### Calculated formation energy and density of crystals of three elements

The formation energy and density of 13 crystals of three elements are given below. These values come from calculations with optB88-vdW in CP2K. The calculations do not produce the mean atomic mass. That value is fixed by the composition of each crystal.

<table>
<tr><th>crystal</th><th>structure</th><th>mean atomic mass (u)</th><th>formation energy (eV/atom)</th><th>density (g/cm³)</th></tr>
<tr><td>HfPtS4</td><td>P2/m</td><td>84</td><td>-1.11</td><td>6.7</td></tr>
<tr><td>Cs2Pt3S4</td><td>Fmmm</td><td>109</td><td>-0.87</td><td>6.7</td></tr>
<tr><td>Ti3V2Si3</td><td>P6_3/mcm</td><td>41</td><td>-0.66</td><td>4.7</td></tr>
<tr><td>ZnSiS3</td><td>R3m</td><td>38</td><td>-0.62</td><td>3.3</td></tr>
<tr><td>Nb2Pd3Se8</td><td>Pbam</td><td>87</td><td>-0.60</td><td>6.2</td></tr>
<tr><td>Ti3TlC</td><td>Pm-3m</td><td>72</td><td>-0.50</td><td>7.7</td></tr>
<tr><td>PdPtSi2</td><td>Pmc2_1</td><td>89</td><td>-0.48</td><td>9.6</td></tr>
<tr><td>TiMoSi2</td><td>Pmc2_1</td><td>50</td><td>-0.36</td><td>5.7</td></tr>
<tr><td>CsRb3H4</td><td>Pm-3m</td><td>49</td><td>-0.29</td><td>2.9</td></tr>
<tr><td>ReSnS4</td><td>P-6m2</td><td>72</td><td>-0.26</td><td>5.8</td></tr>
<tr><td>WSnTe4</td><td>Imma</td><td>135</td><td>-0.01</td><td>6.7</td></tr>
<tr><td>InAu2Bi3</td><td>P4/mmm</td><td>189</td><td>0.11</td><td>11.5</td></tr>
<tr><td>Si3Ge2C5</td><td>R3m</td><td>29</td><td>0.47</td><td>3.9</td></tr>
</table>

Now we compare the formation energy with the mean atomic mass. In this table, no clear relation between them can be seen. For Si3Ge2C5 the formation energy is 0.47 eV/atom, the highest value in the table. For HfPtS4 it is -1.11 eV/atom, the lowest value.